## Density and mean nearest-neighbour distance in a set of crystals that contain tungsten

For this part of the report we calculated the density and mean nearest-neighbour distance of 16 crystals that contain tungsten using MACE-MPA-0 in MACE 0.3.16, and the results are collected in the table. We did not need any calculation for the mean atomic mass, because it comes straight from the formula.

<table>
<tr><th>crystal</th><th>density (g/cm³)</th><th>mean atomic mass (u)</th><th>mean nearest-neighbour distance (Å)</th></tr>
<tr><td>W2MoS9 (Cmmm)</td><td>3.87</td><td>62.7</td><td>2.339</td></tr>
<tr><td>Na3WN3 (Cc)</td><td>4.40</td><td>42.1</td><td>2.107</td></tr>
<tr><td>Nb3WO8 (Pmmm)</td><td>6.62</td><td>49.2</td><td>2.039</td></tr>
<tr><td>WO3 (Pbcn)</td><td>6.68</td><td>58.0</td><td>1.876</td></tr>
<tr><td>Nb2V2WC5 (R-3m)</td><td>8.59</td><td>53.2</td><td>2.146</td></tr>
<tr><td>Ta2WSi4Ge (Pmm2)</td><td>9.83</td><td>91.3</td><td>2.590</td></tr>
<tr><td>Hf2Ti2WC5 (R3m)</td><td>10.34</td><td>69.7</td><td>2.211</td></tr>
<tr><td>Ta3VWC5 (Imm2)</td><td>13.02</td><td>83.8</td><td>2.178</td></tr>
<tr><td>VW (Cmmm)</td><td>13.06</td><td>117.4</td><td>2.661</td></tr>
<tr><td>CrW2CN2 (Amm2)</td><td>13.48</td><td>76.6</td><td>2.121</td></tr>
<tr><td>NbW (Amm2)</td><td>13.48</td><td>138.4</td><td>2.775</td></tr>
<tr><td>TaWC2 (Pmm2)</td><td>14.91</td><td>97.2</td><td>2.210</td></tr>
<tr><td>CoW (P4/mmm)</td><td>15.47</td><td>121.4</td><td>2.632</td></tr>
<tr><td>W2Mo (Cmmm)</td><td>16.14</td><td>154.5</td><td>2.742</td></tr>
<tr><td>W2C (CdI2 type)</td><td>16.64</td><td>126.6</td><td>2.129</td></tr>
<tr><td>TaW (Cmm2)</td><td>17.73</td><td>182.4</td><td>2.767</td></tr>
</table>

Of all the crystals in the table, NbW has the largest mean nearest-neighbour distance (2.775 Å) and WO3 the smallest (1.876 Å). Crystals with a higher mean atomic mass mostly also have a larger mean nearest-neighbour distance. W2C and W2MoS9 depart from this pattern. The mean atomic mass is higher for W2C (126.6 u) than for W2MoS9 (62.7 u), yet the mean nearest-neighbour distance of W2C, at 2.129 Å, is smaller than the 2.339 Å found for W2MoS9.